**Results for crystals of space group P2/c that contain oxygen: formation energy and minimum direct gap**

This table summarises the formation energy and minimum direct gap of 13 crystals of space group P2/c that contain oxygen. Each value comes from a PBE calculation run in VASP.

| crystal | formation energy (eV/atom) | minimum direct gap (eV) |
|---|---|---|
| ScTaO4 | -3.202 | 4.050 |
| TaAlO4 | -2.925 | 3.853 |
| TaInO4 | -2.360 | 3.695 |
| LaNbO4 | -3.192 | 3.565 |
| NbInO4 | -2.267 | 3.290 |
| HfSnO4 | -2.570 | 3.198 |
| Zn2SO4 | -1.166 | 3.021 |
| ZnWO4 | -1.930 | 2.871 |
| ZrTiO4 | -3.239 | 2.804 |
| Cd2SO4 | -1.174 | 2.410 |
| VInO4 | -1.982 | 1.593 |
| Mg2SO4 | -1.521 | 1.577 |
| ZnSeO4 | -0.731 | 0.701 |

At -0.731 eV/atom, the formation energy of ZnSeO4 is the highest in the set. At the other end, ZrTiO4 has a formation energy of -3.239 eV/atom. Sorting the table by minimum direct gap shows the formation energy generally decreasing, with some exceptions. TaInO4 and ZrTiO4 go against this tendency. TaInO4 has the larger minimum direct gap (3.695 eV against 2.804 eV), yet its formation energy is higher (-2.360 eV/atom against -3.239 eV/atom). For the 3 entries that contain zinc, the mean formation energy comes to -1.276 eV/atom. For all other entries it is -2.443 eV/atom. A steady fall in the formation energy is seen when a single element is taken down its group: VInO4 -1.982 eV/atom, NbInO4 -2.267 eV/atom, TaInO4 -2.360 eV/atom.